Calculations with LDA in Quantum ESPRESSO give the maximum atomic spin moment and degree of spin polarisation near the Fermi level for the 8 crystals of space group P-3m1 in the table below. The crystal structures used here had been relaxed beforehand with PBE. The mean atomic mass column is read off the formula of each crystal and was not calculated.

```
crystal	mean atomic mass (u)	max. spin moment of an atom (μB)	degree of spin polarisation (%)
CrFeAs2	64.42	2.247	34
Mn2Pd	72.10	3.279	17
Na2CoNiO4	28.45	0.716	81
YTiAl2O6	28.67	0.708	100
Ni2Pd	74.60	0.770	78
MnMoP2	53.21	1.457	3
Fe2Pd	72.70	2.801	75
Co2Pd	74.76	1.833	61
```

If we compare two crystals, the one with the higher degree of spin polarisation near the Fermi level will in most cases have the smaller maximum atomic spin moment. Fe2Pd and MnMoP2 go against this. Although Fe2Pd has the higher degree of spin polarisation near the Fermi level of the two (75 % and 3 %), its maximum atomic spin moment of 2.801 μB is larger than the 1.457 μB of MnMoP2. The degree of spin polarisation near the Fermi level ranges from 3 % for MnMoP2 up to 100 % for YTiAl2O6.